# Films with (110) faces: surface energy, work function, net spin moment per atom and density of states near the Fermi level

The surface energy, work function, net spin moment per atom and density of states near the Fermi level in this table were calculated for 13 films with (110) faces with PBE. The calculations were run in GPAW 26.7.0.

```
crystal        crystal structure   film  surface energy (J/m²)  work function (eV)  net moment per atom (μB)  DOS within 0.2 eV of the Fermi level (states/eV per atom)
CoNiPt2(110)                Pmmm  8.7 Å                   1.69                 5.2                      0.85                                                      1.266
Co3Ir(110)                Cmc2_1  8.7 Å                   2.73                 4.8                      1.54                                                      1.246
Fe2CoCu(110)                Pmmm  4.2 Å                   1.91                 4.7                      1.85                                                      1.152
CoNiSi(110)         half-Heusler  7.6 Å                   1.38                 4.5                      0.30                                                      1.060
FeNi2Pt(110)                Pmmm  4.2 Å                   1.71                 5.1                      1.23                                                      1.049
Fe2Co(110)                  Cmme  3.5 Å                   2.46                 4.3                      2.49                                                      0.968
Fe2CoNi(110)              P4/mmm  6.2 Å                   1.97                 4.8                      2.05                                                      0.921
HfCoSi(110)         half-Heusler  4.1 Å                   1.79                 3.5                      0.00                                                      0.916
Mn3Zn2Al(110)             P4/mmm  7.8 Å                   1.73                 4.3                      1.50                                                      0.902
Mn2ZnAl(110)              P4/mmm  7.7 Å                   1.78                 4.4                      1.43                                                      0.867
CoCuAuPt(110)               Pmm2  8.9 Å                   1.24                 5.1                      0.58                                                      0.827
Al2CoNi(110)              P4/mmm  4.1 Å                   1.88                 4.8                      0.00                                                      0.808
Fe3Co2Ni(110)             P4/mmm  8.1 Å                   2.03                 4.8                      2.10                                                      0.708
```

Among the 5 crystals that contain iron, the net spin moment per atom averages 1.94 μB, while the others average 0.78 μB. The net spin moment per atom and the surface energy tend to rise together: a larger net spin moment per atom usually comes with a higher surface energy. For FeNi2Pt(110) (net spin moment per atom 1.23 μB, surface energy 1.71 J/m²) and Al2CoNi(110) (net spin moment per atom 0.00 μB, surface energy 1.88 J/m²), the tendency fails: the larger net spin moment per atom belongs to FeNi2Pt(110), yet its surface energy is lower.